Survey of distance to the site's neighbours and change in volume per atom across carbon-doped crystals

This table gives the distance to the site's neighbours and change in volume per atom of 10 carbon-doped crystals. The values are results of calculations with PET-OMAD-S in UPET.

| crystal | crystal structure | defect | mean distance to neighbours (Å) | change in volume (%) |
|---|---|---|---|---|
| CaN2 | I4/mmm | C-doped, cell of 24 atoms | 1.2115 | 1.3 |
| Cu3N | ReO3 type | C-doped, cell of 32 atoms | 1.8806 | 0.3 |
| Al2Ga2AsPN2 | P2 | C-doped, cell of 32 atoms | 1.9859 | -3.3 |
| Si3Ge | R3m | C-doped, cell of 48 atoms | 1.9886 | -2.8 |
| Si3Ge4Sn | Cm | C-doped, cell of 32 atoms | 1.9979 | -4.4 |
| MgSnAs2 | R3m | C-doped, cell of 28 atoms | 2.0941 | -4.3 |
| GaInP2 | R3m | C-doped, +1.5% biaxial strain in the (0001) plane, cell of 28 atoms | 2.1441 | -1.5 |
| LaRu3B2 | P6/mmm | C-doped, cell of 36 atoms | 2.1461 | -0.4 |
| WMoN2 | P6_3/mmc | C-doped, cell of 32 atoms | 2.1530 | 0.2 |
| NbMoN2 | P6_3/mmc | C-doped, cell of 32 atoms | 2.1845 | 0.3 |

Of all entries, C-doped CaN2 has the largest change in volume per atom (1.3 %). At the other end stands C-doped Si3Ge4Sn, with -4.4 %. In this table, the change in volume per atom and the distance to the site's neighbours show no clear relation. Consider the 5 crystals that contain nitrogen. Their mean change in volume per atom is -0.2 %. The remaining crystals average -2.7 %.